# A table of density of states near the Fermi level and Fermi velocity for crystals of the CsCl type

The following table gives 10 crystals of the CsCl type together with their density of states near the Fermi level and Fermi velocity, as obtained from LDA calculations run in ABINIT. Before these calculations, the structures had been relaxed with another method, PBE. The mean atomic mass in the table is not a calculated result. It follows directly from the chemical formula.

| crystal | mean atomic mass (u) | DOS within 0.2 eV of the Fermi level (states/eV per atom) | mean Fermi velocity (×10⁵ m/s) |
|---|---|---|---|
| NaIn | 68.91 | 0.52 | 10.63 |
| AlCu | 45.26 | 0.35 | 9.20 |
| TiRu | 74.47 | 0.26 | 7.08 |
| AlRu | 64.03 | 0.80 | 5.52 |
| ZrRh | 97.07 | 0.96 | 5.43 |
| ZrPd | 98.82 | 1.21 | 4.72 |
| ZrCo | 75.08 | 1.16 | 3.95 |
| TaRu | 141.01 | 1.56 | 3.34 |
| ZrTi | 69.55 | 2.16 | 3.07 |
| IrRu | 146.64 | 2.30 | 2.74 |

As a rule, though not without exceptions, the crystals whose Fermi velocity is higher have a lower density of states near the Fermi level. NaIn and TiRu are an example that does not fit. Although the Fermi velocity of NaIn is higher (10.63 ×10⁵ m/s, versus 7.08 ×10⁵ m/s for TiRu), its density of states near the Fermi level is higher (0.52 states/eV per atom, versus 0.26 states/eV per atom). NaIn stands out with the highest Fermi velocity in the table (10.63 ×10⁵ m/s), while the lowest Fermi velocity belongs to IrRu (2.74 ×10⁵ m/s).